# Computed band gap and formation energy for a set of crystals that contain calcium

The following table contains calculated band gap and formation energy for 12 crystals that contain calcium. All calculations used WC and were run in SIESTA.

```json
[
  {"crystal": "CaMn4O8", "structure": "R-3m", "band gap (eV)": 0.0, "formation energy (eV/atom)": -2.15},
  {"crystal": "CaSi", "structure": "Cmcm", "band gap (eV)": 0.0, "formation energy (eV/atom)": -0.64},
  {"crystal": "SrCaF4", "structure": "P4/mmm", "band gap (eV)": 6.9, "formation energy (eV/atom)": -4.07},
  {"crystal": "CaLa2MnO6", "structure": "R-3", "band gap (eV)": 1.9, "formation energy (eV/atom)": -3.07},
  {"crystal": "CaSi2", "structure": "CdI2 type", "band gap (eV)": 0.0, "formation energy (eV/atom)": -0.45},
  {"crystal": "Ca2LiOsO6", "structure": "Fm-3m", "band gap (eV)": 0.0, "formation energy (eV/atom)": -2.17},
  {"crystal": "CaHgO2", "structure": "R-3m", "band gap (eV)": 2.1, "formation energy (eV/atom)": -1.88},
  {"crystal": "Sr6Ca5La3", "structure": "Pm", "band gap (eV)": 0.0, "formation energy (eV/atom)": 0.08},
  {"crystal": "Ca2Cl3F", "structure": "Pmn2_1", "band gap (eV)": 4.7, "formation energy (eV/atom)": -3.05},
  {"crystal": "Ca3Ag3Sb2As", "structure": "P-62m", "band gap (eV)": 0.0, "formation energy (eV/atom)": -0.77},
  {"crystal": "CaO2", "structure": "C2/c", "band gap (eV)": 2.8, "formation energy (eV/atom)": -2.20},
  {"crystal": "CaMgNF", "structure": "I-4m2", "band gap (eV)": 0.7, "formation energy (eV/atom)": -2.09}
]
```

- In most cases, a crystal whose band gap is larger has a formation energy that is lower.
- A comparison of CaHgO2 and Ca2LiOsO6 runs against this tendency. CaHgO2 has the larger band gap of the two (2.1 eV against 0.0 eV), while its formation energy (-1.88 eV/atom) is higher than that of Ca2LiOsO6 (-2.17 eV/atom).
- Another such case involves CaO2 and CaLa2MnO6. Here CaO2 has the larger band gap (2.8 eV versus 1.9 eV), whereas its formation energy (-2.20 eV/atom) is higher than that of CaLa2MnO6 (-3.07 eV/atom).